### Crystals of space group P4/nmm that contain oxygen: volume per atom and density

This table holds calculated volume per atom and density for 6 crystals of space group P4/nmm that contain oxygen. The method is rev-vdW-DF2, and the program is CP2K. The mean atomic mass is read off the formula. It is not an output of the calculations.

| crystal | volume per atom (Å³) | mean atomic mass (u) | density (g/cm³) |
|---|---|---|---|
| SrO | 17.00 | 51.8 | 5.061 |
| GeSnO2 | 16.82 | 55.8 | 5.513 |
| GeO | 14.73 | 44.3 | 4.995 |
| WO3 | 13.91 | 58.0 | 6.919 |
| CuO | 11.94 | 39.8 | 5.533 |
| NiO | 10.35 | 37.3 | 5.992 |

Crystals with a larger volume per atom mostly have a lower density. Compare SrO and GeO. The volume per atom of SrO is larger, 17.00 Å³ against 14.73 Å³, but its density is higher: 5.061 g/cm³ against 4.995 g/cm³. The volume per atom ranges from 10.35 Å³ for NiO up to 17.00 Å³ for SrO.